Computed values for crystals that contain aluminium: maximum atomic spin moment and density of states near the Fermi level

Calculations with PBEsol in VASP give the maximum atomic spin moment and density of states near the Fermi level for each of the 8 crystals that contain aluminium in the table.

```json
[
  {"crystal": "Sr2AlFeO6 (P4/mmm)", "max. spin moment of an atom (μB)": 2.416, "DOS within 0.2 eV of the Fermi level (states/eV per atom)": 0.26},
  {"crystal": "PrAl2Au2 (P4/nmm)", "max. spin moment of an atom (μB)": 2.020, "DOS within 0.2 eV of the Fermi level (states/eV per atom)": 3.02},
  {"crystal": "MnAlPt (P6_3/mmc)", "max. spin moment of an atom (μB)": 3.179, "DOS within 0.2 eV of the Fermi level (states/eV per atom)": 0.57},
  {"crystal": "AlCo6W (P-6m2)", "max. spin moment of an atom (μB)": 0.956, "DOS within 0.2 eV of the Fermi level (states/eV per atom)": 1.22},
  {"crystal": "AlFe3 (Cu3Au type)", "max. spin moment of an atom (μB)": 2.263, "DOS within 0.2 eV of the Fermi level (states/eV per atom)": 0.61},
  {"crystal": "MnAl2Ni3 (P4/mmm)", "max. spin moment of an atom (μB)": 3.418, "DOS within 0.2 eV of the Fermi level (states/eV per atom)": 0.54},
  {"crystal": "ScMn2AlAs (I4mm)", "max. spin moment of an atom (μB)": 2.092, "DOS within 0.2 eV of the Fermi level (states/eV per atom)": 0.65},
  {"crystal": "AlNi7 (I4/mmm)", "max. spin moment of an atom (μB)": 0.459, "DOS within 0.2 eV of the Fermi level (states/eV per atom)": 1.29}
]
```

Crystals with a higher density of states near the Fermi level tend to have a smaller maximum atomic spin moment, though not without exception. The trend does not hold for PrAl2Au2 and AlCo6W. Although PrAl2Au2 has the higher density of states near the Fermi level, 3.02 states/eV per atom compared with 1.22 states/eV per atom, its maximum atomic spin moment of 2.020 μB is larger than that of AlCo6W, 0.956 μB.